# Table of elastic constant C44, band gap and effective electron mass for crystals of space group R-3m that contain nitrogen

The table contains 6 crystals of space group R-3m that contain nitrogen together with their elastic constant C44, band gap and effective electron mass, which were calculated with HSE06 in the unnamed plane-wave code. The calculations did not establish whether all of the crystals can be synthesised, and some of them are known only on paper.

```
crystal,C44 (GPa),band gap (eV),electron mass (mₑ)
MgZn3C4N8,11.28,3.397,0.6
Ca3MgC4N8,10.65,4.798,0.6
MgSn3C4N8,20.24,1.375,0.5
Al4GaN5,188.66,4.758,0.4
Sc4GaN5,122.16,1.374,0.3
GaIn4N5,104.13,1.341,0.1
```

I found that a larger effective electron mass usually went together with a lower elastic constant C44. The trend was broken by Al4GaN5 and GaIn4N5: although the effective electron mass of Al4GaN5 (0.4 mₑ) was larger than that of GaIn4N5 (0.1 mₑ), its elastic constant C44 (188.66 GPa) was higher than that of GaIn4N5 (104.13 GPa). Of all the crystals in the table, Al4GaN5 had the highest elastic constant C44 (188.66 GPa), and Ca3MgC4N8 had the lowest elastic constant C44 (10.65 GPa).